### Calculated Young's modulus, volume per atom and bulk modulus of crystals that contain aluminium

The following table contains 9 crystals that contain aluminium. For each, the Young's modulus, volume per atom and bulk modulus were computed with MACE-MPA-0+D3(BJ) in MACE.

| crystal | Young's modulus (GPa) | volume per atom (Å³) | bulk modulus (GPa) |
|---|---|---|---|
| AlInSe2 (Cm) | 38 | 27.60 | 25 |
| ScZnAlO4 (R3m) | 76 | 11.38 | 156 |
| Al3GaS6 (R3) | 114 | 17.33 | 103 |
| Ca2Al7GaO14 (P1) | 116 | 12.70 | 111 |
| Hf2AlPt2Sb (I-42d) | 163 | 20.30 | 162 |
| YAlO3 (R-3) | 190 | 11.34 | 178 |
| YAl4N5 (Immm) | 277 | 9.69 | 225 |
| ScAlInN3 (P3m1) | 306 | 10.73 | 221 |
| AlBN2 (P3m1) | 335 | 8.11 | 232 |

The highest Young's modulus in the table belongs to AlBN2 (335 GPa), the lowest to AlInSe2 (38 GPa). Crystals with a higher Young's modulus tend to have a higher bulk modulus as well, although the relation is not strict. The tendency does not hold for Al3GaS6 and ScZnAlO4: with 114 GPa the Young's modulus of Al3GaS6 is higher than the 76 GPa of ScZnAlO4, while the bulk modulus of Al3GaS6, 103 GPa, is lower than that of ScZnAlO4, 156 GPa.